Below are 15 films that contain tantalum with their density of states near the Fermi level and work function. All values are calculated, with PBEsol in SIESTA 5.4.2. Before the calculations, the crystal structures had been relaxed with PBE.

| crystal | crystal structure | film | DOS within 0.2 eV of the Fermi level (states/eV per atom) | work function (eV) |
|---|---|---|---|---|
| Ta2C(10-10) | CdI2 type | 8.1 Å | 0.829 | 3.2 |
| Hf2TaC3(001) | I4/mmm | 6.9 Å | 0.254 | 3.3 |
| TaVC2(110) | P4/mmm | 4.4 Å | 0.450 | 3.5 |
| TaNbC2(110) | P4/mmm | 11.2 Å | 0.352 | 3.6 |
| TaNbCN(100) | Imm2 | 4.5 Å | 0.741 | 3.8 |
| TaNbN2(11-20) | P-6m2 | 4.5 Å | 0.727 | 3.8 |
| TiTa2C3(001) | Immm | 4.7 Å | 0.698 | 3.9 |
| Ta2WSi6(001) | C222 | 6.6 Å | 0.785 | 4.1 |
| Ta2NbSi6(001) | C222 | 19.8 Å | 0.578 | 4.2 |
| HfTa2C3(001) | – | 10 Å, Ta at the surface | 0.353 | 4.2 |
| TaNi2(110) | I4/mmm | 4.5 Å | 0.658 | 4.3 |
| TaWN2(100) | Imm2 | 7.3 Å | 0.431 | 4.3 |
| Ta2Al3Ga3(100) | – | 8 Å, Ga at the surface | 0.570 | 4.3 |
| Ta2NbCN2(010) | Amm2 | 18.5 Å | 0.386 | 4.3 |
| TaNiSi2(100) | Pmn2_1 | 6.1 Å | 0.558 | 4.4 |

In these data the work function shows no clear dependence on the density of states near the Fermi level. No crystal here has a density of states near the Fermi level above that of Ta2C(10-10) (0.829 states/eV per atom) or below that of Hf2TaC3(001) (0.254 states/eV per atom).